Here you will find calculated values of the density of states near the Fermi level and work function for 11 films with (0001) faces. The calculations were done with PBE in Quantum ESPRESSO. All crystal structures in this set come from an earlier relaxation with PBEsol.

| crystal | crystal structure | film | DOS within 0.2 eV of the Fermi level (states/eV per atom) | work function (eV) |
|---|---|---|---|---|
| Sb(0001) | R-3m | 18.4 Å | 0.106 | 4.26 |
| Pt2Si3(0001) | P6_3/mmc | 18.0 Å | 0.306 | 4.26 |
| Al2Ag3(0001) | – | 12 Å, Al at the surface | 0.331 | 4.19 |
| Cu2Ag3(0001) | – | 12 Å, Cu at the surface | 0.333 | 4.50 |
| MgCd3(0001) | – | 10 Å, Mg at the surface | 0.367 | 3.98 |
| Al3Ni2(0001) | R-3m | 9.9 Å | 0.464 | 4.28 |
| NbCrSi4(0001) | – | 9 Å, Cr at the surface | 0.630 | 4.47 |
| VSi2(0001) | P6_222 | 4.2 Å | 0.777 | 4.30 |
| Co(0001) | hcp | 15.8 Å | 0.825 | 5.03 |
| NiPtIr(0001) | – | 13 Å, Ir at the surface | 1.479 | 5.51 |
| Ti(0001) | hcp | 9.2 Å | 1.669 | 4.48 |

Looking at the work function and the density of states near the Fermi level side by side, the two tend to rise together. Not every pair follows the trend. Cu2Ag3(0001), whose work function is larger than that of VSi2(0001) (4.50 eV versus 4.30 eV), has a density of states near the Fermi level of 0.333 states/eV per atom, which is lower than the 0.777 states/eV per atom found for VSi2(0001). The highest density of states near the Fermi level in the table belongs to Ti(0001), at 1.669 states/eV per atom. The lowest belongs to Sb(0001), at 0.106 states/eV per atom.